For 9 films with (010) faces, the table gives the band gap, ionisation energy and electron affinity as PBE calculations in GPAW yield them. The crystal structures rest on a relaxation with PBEsol, carried out before the present calculations.

| crystal | crystal structure | film | band gap (eV) | ionisation energy (eV) | electron affinity (eV) |
|---|---|---|---|---|---|
| ZnSiS3(010) | Cc | 22.2 Å | 1.71 | 5.818 | 4.1 |
| GaAlN2(010) | Pmc2_1 | 10.9 Å | 2.33 | 5.801 | 3.5 |
| Nb2O5(010) | Pmmn | 19.3 Å | 1.12 | 5.753 | 4.6 |
| Sn2S3(010) | Pnma | 3.8 Å | 2.19 | 5.664 | 3.5 |
| Al2GaInN4(010) | – | 12 Å, Ga at the surface | 1.36 | 5.505 | 4.1 |
| GaInAsP(010) | Cm | 4.1 Å | 1.73 | 5.178 | 3.4 |
| In4SbAsP2(010) | Cm | 8.6 Å | 1.13 | 4.851 | 3.7 |
| NaBiS2(010) | Fdd2 | 8.7 Å | 0.91 | 4.743 | 3.8 |
| ZrS2(010) | P2_1/c | 12.7 Å | 0.77 | 4.116 | 3.4 |

Of all entries, GaAlN2(010) shows the largest band gap (2.33 eV), while ZrS2(010) shows the smallest (0.77 eV). A larger band gap usually goes with a higher ionisation energy, although the trend is not strict. One exception involves GaInAsP(010) and Nb2O5(010). Although GaInAsP(010) has the larger band gap, with 1.73 eV against 1.12 eV, its ionisation energy of 5.178 eV is lower than that of Nb2O5(010), 5.753 eV.